## Crystals that contain aluminium and their density, mean nearest-neighbour distance and net spin moment per atom

This page gathers density, mean nearest-neighbour distance and net spin moment per atom for 8 crystals that contain aluminium. None of these numbers are measured. They come from PBEsol calculations run in VASP. The mean atomic mass in the table is not a calculated result. It follows directly from the formula.

| crystal | density (g/cm³) | mean nearest-neighbour distance (Å) | net moment per atom (μB) | mean atomic mass (u) |
|---|---|---|---|---|
| Li2AlFeO4 (Pmn2_1) | 3.185 | 1.836 | 0.62 | 20 |
| ScAlFe2O6 (R3) | 4.688 | 1.925 | 0.00 | 28 |
| SrEuAl6Ru4 (P6/mmm) | 6.324 | 2.655 | 0.63 | 67 |
| TbZn2Al (Heusler) | 7.453 | 2.840 | 1.43 | 79 |
| Al4Co2Pt (Cm) | 7.707 | 2.451 | 0.05 | 60 |
| Al2CoCu7 (Pm) | 7.774 | 2.482 | 0.08 | 56 |
| Al4CoCu2Pt (Cmmm) | 7.895 | 2.521 | 0.07 | 61 |
| MnAlPt (P6_3/mmc) | 10.893 | 2.534 | 1.10 | 92 |

Crystals with a higher mean atomic mass tend to have a larger mean nearest-neighbour distance as well, though not in every case. The tendency does not hold for Al4Co2Pt and Al2CoCu7. The mean atomic mass of Al4Co2Pt is 60 u and that of Al2CoCu7 is 56 u, but the mean nearest-neighbour distance of Al4Co2Pt (2.451 Å) is smaller than that of Al2CoCu7 (2.482 Å). The largest mean nearest-neighbour distance in the table belongs to TbZn2Al (2.840 Å). The smallest mean nearest-neighbour distance belongs to Li2AlFeO4 (1.836 Å).

Whether all of these crystals can be made is not something these calculations answer. Some of them exist only on paper so far.